The table lists band gap and effective electron mass for 15 crystals of space group P-3m1, calculated with PBEsol in FLEUR MaX-R8.1. Geometry relaxation was done separately, with r2SCAN.

| crystal | band gap (eV) | electron mass (mₑ) |
|---|---|---|
| Ca2MgO3 | 3.93 | 0.67 |
| SrCaO2 | 3.22 | 0.57 |
| La2Se2S | 1.74 | 0.56 |
| Ba3SeS2 | 1.99 | 0.43 |
| KIrS2 | 1.16 | 0.43 |
| Ca3SeS2 | 2.03 | 0.41 |
| NaIrS2 | 0.99 | 0.37 |
| Ca2ZnO3 | 3.05 | 0.37 |
| GaAg2BiO4 | 0.46 | 0.37 |
| Ca2NF | 1.55 | 0.35 |
| Y3Sc2InN6 | 0.44 | 0.33 |
| Rb2AgI3 | 2.27 | 0.30 |
| YGa5N6 | 0.48 | 0.25 |
| Ca2PF | 0.42 | 0.21 |
| YIn5N6 | 0.35 | 0.09 |

The effective electron mass ranges from 0.09 mₑ for YIn5N6 to 0.67 mₑ for Ca2MgO3. Crystals with a larger band gap mostly have a larger effective electron mass as well.

Counterexample: Rb2AgI3, band gap 2.27 eV, effective electron mass 0.30 mₑ, against KIrS2, band gap 1.16 eV, effective electron mass 0.43 mₑ. The band gap is larger for Rb2AgI3, the effective electron mass smaller. Another case is Ca2ZnO3 against La2Se2S. The band gap is 3.05 eV for Ca2ZnO3 and 1.74 eV for La2Se2S, so Ca2ZnO3 has the larger band gap. Its effective electron mass, however, is smaller, at 0.37 mₑ compared with 0.56 mₑ for La2Se2S. Averaged over the 3 crystals that contain yttrium, the effective electron mass is 0.22 mₑ. The remaining entries average 0.42 mₑ.